### Calculated density and elastic constant C13 of crystals that contain gold

This table holds calculated density and elastic constant C13 for 10 crystals that contain gold. The method was PET-OMat-S, run in UPET.

| crystal | structure | density (g/cm³) | C13 (GPa) |
|---|---|---|---|
| Ag2AuPd | P-6m2 | 12.56 | 82.01 |
| Zn4CdFeAu2 | R-3m | 10.75 | 66.81 |
| CuAuPdSn | P3m1 | 10.50 | 75.08 |
| MgAu2C2 | P-3m1 | 10.25 | 65.10 |
| BaTaAl4Au4 | P4mm | 9.96 | 72.33 |
| Zn2AuPtGe2 | R3m | 9.85 | 80.01 |
| LaAuSb2 | P4/nmm | 9.09 | 49.96 |
| In8Co2AgAu | P422 | 8.91 | 47.37 |
| InAuSb2 | P3m1 | 6.97 | 36.08 |
| Cs2LuAuI6 | P4/mmm | 4.96 | 4.86 |

Where the elastic constant C13 is higher, the density is mostly higher too. Zn2AuPtGe2 is an exception. Its elastic constant C13 is higher than that of Zn4CdFeAu2, 80.01 GPa against 66.81 GPa. Yet its density is lower, 9.85 g/cm³ against 10.75 g/cm³.